**The densities of states near the Fermi level of crystals of space group Pmmm, as calculated**

The table below gives the densities of states near the Fermi level of 11 crystals of space group Pmmm, as calculated with PBEsol in FLEUR. The column with the mean atomic mass is given by the formula alone and is not a calculated result.

```
crystal,DOS within 0.2 eV of the Fermi level (states/eV per atom),mean atomic mass (u)
Ca3La3Sn2,1.0,96.8
Re7W,0.8,185.9
FeCoNiPd,0.7,70.0
ZrTiSiGe,0.5,60.0
ZrTi2NbSi4,0.5,49.0
Hf2TaNbGe4,0.5,115.2
TaW2Mo,0.4,161.1
Al7Co,0.4,31.0
Pd3Pt3Si2,0.3,120.1
Hf3TiC4,0.1,78.9
Ge3SnS4,0.0,58.1
```

The density of states near the Fermi level ranges from 0.0 states/eV per atom for Ge3SnS4 to 1.0 states/eV per atom for Ca3La3Sn2. No clear relation between the density of states near the Fermi level and the mean atomic mass can be seen in this table. Calculations of this kind do not show whether all of these crystals can be made, and some of them exist only on paper.